We calculated the density, density of states near the Fermi level and mean nearest-neighbour distance of 9 crystals of three elements with SCAN in VASP 6.6.1, and the results are listed below. Keep in mind that the mean atomic mass column is taken from the formula, not from the calculations.

| crystal | density (g/cm³) | mean atomic mass (u) | DOS within 0.2 eV of the Fermi level (states/eV per atom) | mean nearest-neighbour distance (Å) |
|---|---|---|---|---|
| Ta4VN5 (P-6m2) | 13.6 | 84 | 0.05 | 2.182 |
| TiAlPt2 (P4/mmm) | 13.5 | 116 | 0.61 | 2.641 |
| VWN2 (P-3m1) | 11.7 | 66 | 0.49 | 2.093 |
| InAgPb2 (P-6m2) | 9.6 | 159 | 0.40 | 2.903 |
| LaMoGe3 (P6_3/mmc) | 7.7 | 91 | 0.33 | 2.675 |
| BaFe2As2 (I4/mmm) | 6.9 | 80 | 0.58 | 2.503 |
| Zr5Al2C3 (R-3m) | 5.5 | 55 | 0.26 | 2.439 |
| KCu4S3 (P4/mmm) | 4.7 | 49 | 0.43 | 2.432 |
| MgSiAs2 (P3m1) | 3.5 | 51 | 0.14 | 2.373 |

- No crystal here goes above the density of Ta4VN5, which is 13.6 g/cm³, or below that of MgSiAs2, which is 3.5 g/cm³.
- The density and the mean atomic mass mostly go up together in this table: a higher density usually comes with a higher mean atomic mass.
- Not all crystals follow this pattern. The density is higher for Ta4VN5 (13.6 g/cm³) than for InAgPb2 (9.6 g/cm³), whereas the mean atomic mass of Ta4VN5 (84 u) is lower than that of InAgPb2 (159 u).
- Although the atoms of InAgPb2 are heavier than those of Ta4VN5, InAgPb2 is the less dense of the two. This is because each atom occupies more space, 27.65 Å³ compared with 10.29 Å³. Density is mean atomic mass over volume per atom, so the volume wins out here.
- VWN2 is a further exception. Its density is higher than that of LaMoGe3 (11.7 g/cm³ against 7.7 g/cm³), yet its mean atomic mass is lower than that of LaMoGe3 (66 u against 91 u).
- The heavier atoms of LaMoGe3 would suggest a higher density, yet it is less dense than VWN2. The explanation lies in the volume per atom: 19.54 Å³ for LaMoGe3 and 9.29 Å³ for VWN2. As density is mean atomic mass over volume per atom, the larger volume decides the outcome.